## Computed distance to the site's neighbours and substitution energy for point defects in crystals that contain silicon

The following table summarizes the distance to the site's neighbours and substitution energy of 19 point defects in crystals that contain silicon, as calculated with the unnamed code at the PBEsol level.

```
crystal     crystal structure                      defect  mean distance to neighbours (Å)  substitution energy (eV)
MgSiN2                   P3m1   C-doped, cell of 36 atoms                            1.885                       2.6
BaCuSi2P3              P2_1/m  Pb-doped, cell of 28 atoms                            2.629                       1.8
SiGe2Sn                 P-4m2   C-doped, cell of 32 atoms                            2.121                       1.8
SiGe                     R-3m  Mg-doped, cell of 28 atoms                            2.548                       1.7
Fe2Si                  I4/mmm  Ga-doped, cell of 27 atoms                            2.407                       1.0
SiS2                    I-42d  Ge-doped, cell of 48 atoms                            2.233                       1.0
YRu2Si2                I4/mmm  Hf-doped, cell of 25 atoms                            3.169                       0.9
Si3Ge6Sn                   Cm  As-doped, cell of 30 atoms                            2.482                       0.5
W3MoSi8                  P2/m  Hf-doped, cell of 24 atoms                            2.652                       0.4
Ta2Si                  I4/mcm  Ni-doped, cell of 24 atoms                            2.567                       0.4
MoSi5C6                    Cm   B-doped, cell of 36 atoms                            2.055                       0.3
YAlRu3Si                P-6m2  Lu-doped, cell of 36 atoms                            3.291                       0.2
Si3Ge                    P3m1   P-doped, cell of 64 atoms                            2.350                       0.1
Si5Ge                   P-3m1   P-doped, cell of 48 atoms                            2.338                       0.1
FeSi                CsCl type  Mn-doped, cell of 32 atoms                            2.355                       0.0
PdPtSiGe                   Pm  Ir-doped, cell of 32 atoms                            2.676                       0.0
W2MoSi4Ge2               Fmm2   V-doped, cell of 27 atoms                            2.606                      −0.3
WSi4C5                    R3m  Nb-doped, cell of 40 atoms                            2.134                      −0.7
Si3GeC                     Cm   O-doped, cell of 30 atoms                            2.187                      −2.9
```

No clear relation between the distance to the site's neighbours and the substitution energy is apparent in this table. A similar distance to the site's neighbours does not imply a similar substitution energy, as shown by C-doped SiGe2Sn (2.121 Å, 1.8 eV) and Nb-doped WSi4C5 (2.134 Å, −0.7 eV).

The energies reported for the defects, which are all neutral, correspond to the exchange of atoms with the pure elements.